This table holds calculated Drude plasma energy, density and mean nearest-neighbour distance for 6 crystals of space group Cmcm that contain platinum. The calculations used PBEsol and were run in VASP. I did not calculate the mean atomic mass. It comes directly from the chemical formula.

| crystal | Drude plasma energy (eV) | mean atomic mass (u) | density (g/cm³) | mean nearest-neighbour distance (Å) |
|---|---|---|---|---|
| Pt | 8.322 | 195 | 21.425 | 2.7250 |
| Cu2Pt | 5.469 | 107 | 14.012 | 2.5834 |
| LaPt | 5.332 | 167 | 11.409 | 3.0039 |
| HfPt | 4.002 | 187 | 17.041 | 2.7176 |
| Pt2W | 3.799 | 191 | 21.160 | 2.7248 |
| ZrPt | 3.784 | 143 | 12.721 | 2.7531 |

The density is highest for Pt (21.425 g/cm³) and lowest for LaPt (11.409 g/cm³). Crystals with a higher density mostly have a higher mean atomic mass as well. The tendency does not hold for Cu2Pt and LaPt. With 14.012 g/cm³ against 11.409 g/cm³, Cu2Pt has the higher density, but its mean atomic mass, 107 u, is lower than that of LaPt, 167 u. LaPt is the less dense of the two even though its atoms are heavier. They take up more room, 24.31 Å³ per atom against 12.73 Å³ for Cu2Pt, and this is what decides it.